Crystals that contain nickel: calculated volume per atom and density

The following table gives calculated values of volume per atom and density for 9 crystals that contain nickel. The calculations were carried out in VASP 6.6.1 at the PBEsol level. The mean atomic mass is included for comparison. It follows from the formula and is not an outcome of the calculations.

| crystal | structure | volume per atom (Å³) | mean atomic mass (u) | density (g/cm³) |
|---|---|---|---|---|
| Co3Ni7PdPt | Pmmm | 11.24 | 74 | 10.9 |
| CoNiRu | Cm | 11.46 | 73 | 10.6 |
| Al2CoNi | Pm | 12.02 | 43 | 5.9 |
| AlNi2Cu2IrMo2 | Pmmm | 12.84 | 82 | 10.6 |
| NiPd3 | P6_3/mmc | 13.68 | 94 | 11.5 |
| YFeNi3Pt | P-6m2 | 14.32 | 86 | 10.0 |
| NiCu4Ag | R-3m | 14.48 | 70 | 8.0 |
| NiPd2PtSiGe3 | Pm | 14.97 | 89 | 9.9 |
| Ni2RuGe6 | P-3m1 | 15.69 | 73 | 7.7 |

At the upper end of the density values stands NiPd3 with 11.5 g/cm³, and at the lower end stands Al2CoNi with 5.9 g/cm³. As a rule, though not without exceptions, the crystals with a higher mean atomic mass are also those with a higher density. One pair that departs from this trend is NiPd2PtSiGe3 and Co3Ni7PdPt. Although the mean atomic mass of NiPd2PtSiGe3 is higher (89 u compared with 74 u), its density of 9.9 g/cm³ is lower than the 10.9 g/cm³ found for Co3Ni7PdPt. That NiPd2PtSiGe3 is less dense than Co3Ni7PdPt even though its atoms are heavier is explained by the room they occupy, with a volume per atom of 14.97 Å³ against 11.24 Å³. Density being mean atomic mass divided by volume per atom, the larger volume outweighs the greater mass. Splitting the table into the 3 crystals that contain palladium and the rest, we obtain mean density values of 10.8 g/cm³ and 8.8 g/cm³, respectively. With mean atomic mass values of 74 u and 73 u, Co3Ni7PdPt and Ni2RuGe6 are nearly equal in this respect, while their density values, 10.9 g/cm³ and 7.7 g/cm³, are clearly apart.